# Table of distance to the site's neighbours and density of states near the Fermi level for bismuth-doped crystals

Below are the distance to the site's neighbours and density of states near the Fermi level of 9 bismuth-doped crystals. All values come from PBEsol calculations run in GPAW.

| crystal | crystal structure | defect | mean distance to neighbours (Å) | DOS within 0.4 eV of the Fermi level (states/eV per atom) |
|---|---|---|---|---|
| Na5Li3 | Im-3m | Bi-doped, cell of 32 atoms | 3.2719 | 0.45 |
| Li3Pb | Fm-3m | Bi-doped, cell of 32 atoms | 2.8744 | 0.32 |
| WSiGe | I4mm | Bi-doped, cell of 27 atoms | 2.7763 | 0.23 |
| MoSiGe | I4mm | Bi-doped, cell of 27 atoms | 2.7720 | 0.22 |
| Ge3C | P3m1 | Bi-doped, cell of 32 atoms | 2.7186 | 0.24 |
| Si4Ge3Sn | P3m1 | Bi-doped, cell of 32 atoms | 2.6895 | 0.17 |
| Si3Ge2SnC2 | P3m1 | Bi-doped, cell of 32 atoms | 2.5527 | 0.13 |
| Si5Ge2SnC4 | P3m1 | Bi-doped, cell of 36 atoms | 2.4905 | 0.16 |
| Si4GeC | P3m1 | Bi-doped, cell of 24 atoms | 2.3542 | 0.22 |

Bi-doped Na5Li3 has the highest density of states near the Fermi level, 0.45 states/eV per atom, while Bi-doped Si3Ge2SnC2 has the lowest, 0.13 states/eV per atom. Where the density of states near the Fermi level is higher, the distance to the site's neighbours is mostly larger too. Bi-doped Si4GeC departs from this pattern relative to Bi-doped Si3Ge2SnC2. Its density of states near the Fermi level is higher, 0.22 states/eV per atom against 0.13 states/eV per atom, while its distance to the site's neighbours is smaller, 2.3542 Å against 2.5527 Å. The mean density of states near the Fermi level is 0.19 states/eV per atom for the 6 crystals that contain silicon and 0.34 states/eV per atom for the others.